### Table of Poisson's ratio, elastic constant C11, Young's modulus and mean nearest-neighbour distance for crystals of space group Pm-3m

The table below lists the Poisson's ratio, elastic constant C11, Young's modulus and mean nearest-neighbour distance of 12 crystals of space group Pm-3m, calculated with PBEsol in GPAW 26.7.0.

```
crystal  Poisson's ratio  C11 (GPa)  Young's modulus (GPa)  mean nearest-neighbour distance (Å)
ZnFe3C             0.291        468                 302.80                                 2.02
HfRh3B             0.302        436                 289.47                                 2.21
SrB6               0.205        428                 269.99                                 1.89
Sc3TlC             0.174        235                 208.60                                 2.43
Y3TlC              0.180        186                 162.34                                 2.63
Y3PbC              0.197        186                 154.48                                 2.63
LuB6               0.356        456                 154.00                                 1.81
Sr3ZnO4            0.253        195                 149.89                                 2.49
Ca3PN              0.173        161                 133.12                                 2.53
Ba3SnO             0.221         79                  68.76                                 2.93
Ba3GeO             0.231         85                  67.79                                 2.89
Ba4Se3O            0.255         99                  63.49                                 3.20
```

Of all crystals in the table, ZnFe3C has the highest Young's modulus (302.80 GPa), and Ba4Se3O has the lowest Young's modulus (63.49 GPa). As a tendency, a crystal with a higher Young's modulus also has a higher elastic constant C11. Sc3TlC and LuB6 go against this tendency. The Young's modulus is 208.60 GPa for Sc3TlC and 154.00 GPa for LuB6, so it is higher for Sc3TlC, but the elastic constant C11 of Sc3TlC is lower: 235 GPa compared with 456 GPa. If you split the table into the 3 crystals that contain barium and the rest, the mean Young's modulus is 66.68 GPa for the first group and 202.74 GPa for the second.